**A table of films that contain germanium and their minimum direct gap and surface energy**

Here are 13 films that contain germanium with their minimum direct gap and surface energy. None of these numbers were measured. They come from PBE calculations run in CP2K 2026.2.

\begin{tabular}{lrrrr}
\hline
crystal & crystal structure & film & minimum direct gap (eV) & surface energy (J/m²) \\
\hline
GeSnO4(100) & Cmmm & 9.8 Å & 0.406 & 1.0 \\
ZrGeO4(010) & Cmmm & 10.1 Å & 0.550 & 1.1 \\
CaSiGe(11-20) & R3m & 3.9 Å & 0.558 & 0.8 \\
Sc2GeTe2Se2(100) & Imm2 & 8.6 Å & 0.633 & 0.2 \\
GePb(110) & zinc blende & 4.6 Å & 0.826 & 0.4 \\
Ag4GeCS6(010) & Cm & 17.7 Å & 0.845 & 0.1 \\
Si2GeN4(010) & P2\_1/m & 7.4 Å & 0.847 & 2.4 \\
Sc2GeTe3Se(010) & Imm2 & 5.9 Å & 0.986 & 0.2 \\
ZnGeP2(110) & I-42d & 3.9 Å & 1.368 & 0.6 \\
GeO2(0001) & P3\_221 & 5.7 Å & 1.978 & 1.5 \\
SiGeN2O(010) & Cc & 5.7 Å & 2.007 & 1.7 \\
TiGe2O6(001) & C2 & 5.9 Å & 2.763 & 1.4 \\
RbKGeF6(11-20) & P3m1 & 8.8 Å & 5.156 & 0.3 \\
\hline
\end{tabular}

Knowing the minimum direct gap of a crystal in this table tells you little about its surface energy.